For 9 crystals of space group F-43m, the minimum optical phonon frequency, maximum zone-centre phonon frequency without LO shift and mean nearest-neighbour distance were calculated with PET-MAD-S 1.6 using UPET, and the results are collected in the table below.

| crystal | min. optical phonon at Γ (cm⁻¹) | max. phonon at Γ, no LO shift (cm⁻¹) | mean nearest-neighbour distance (Å) |
|---|---|---|---|
| MgCdAuSn | 30 | 146 | 3.02 |
| CaHg5 | -40 | 125 | 3.23 |
| HfSiO4 | -35 | 1065 | 1.67 |
| TiTaIr4 | -126 | 301 | 2.71 |
| SrHfMoO6 | -81 | 936 | 2.02 |
| TiNbIr4 | -116 | 295 | 2.72 |
| CsRbLiInCl6 | 29 | 290 | 2.75 |
| TiSiO4 | -35 | 1055 | 1.65 |
| Li2AuGe | 126 | 380 | 2.67 |

In most cases, a larger mean nearest-neighbour distance is accompanied by a lower maximum zone-centre phonon frequency without LO shift. HfSiO4 departs from this tendency: its mean nearest-neighbour distance is larger than that of TiSiO4 (1.67 Å against 1.65 Å), yet its maximum zone-centre phonon frequency without LO shift is higher (1065 cm⁻¹ against 1055 cm⁻¹). Of the crystals in the table, CaHg5 has the largest mean nearest-neighbour distance (3.23 Å) and TiSiO4 the smallest (1.65 Å). The negative entries in the table below are to be read as imaginary frequencies, which show that the structure, as given, is not dynamically stable.